For 14 crystals of space group P-3m1, the table reports the density and mean nearest-neighbour distance, computed at the PET-OMAD-S level in UPET. Mean atomic masses are included for reference. They follow from the formula of each crystal.

```
crystal       density (g/cm³)  mean atomic mass (u)  mean nearest-neighbour distance (Å)
K3NaS2O8                 2.71                 23.74                                1.808
CaCd2As2                 5.87                 82.95                                2.758
AlIn2N3                  7.43                 49.77                                2.200
TiNb3Al2C2               5.94                 50.57                                2.322
V4AsPC2                  6.21                 41.71                                2.150
Cs3BrCl2                 4.33                 91.59                                3.535
CuPdSb2                  8.79                103.37                                2.672
Ca2TiNbSe6               4.89                 69.48                                2.654
NbSiC2                   5.17                 36.25                                2.016
HfW2Mo3N6               12.54                 76.51                                2.166
YF3                      4.21                 36.48                                2.237
Zr3Hf3Al6C10             6.93                 49.60                                2.129
Ca3CdHg2                 6.75                105.64                                3.200
Ti2VCN2                  5.63                 31.12                                2.086
```

Crystals with a larger mean nearest-neighbour distance tend to have a higher mean atomic mass as well, although the relation is not strict. One case that departs from this is TiNb3Al2C2, whose mean nearest-neighbour distance of 2.322 Å exceeds the 2.166 Å of HfW2Mo3N6, while its mean atomic mass of 50.57 u is lower than the 76.51 u of HfW2Mo3N6. CuPdSb2 and Ca2TiNbSe6 differ little in the mean nearest-neighbour distance, at 2.672 Å and 2.654 Å, but their mean atomic mass, 103.37 u and 69.48 u, is distinctly different.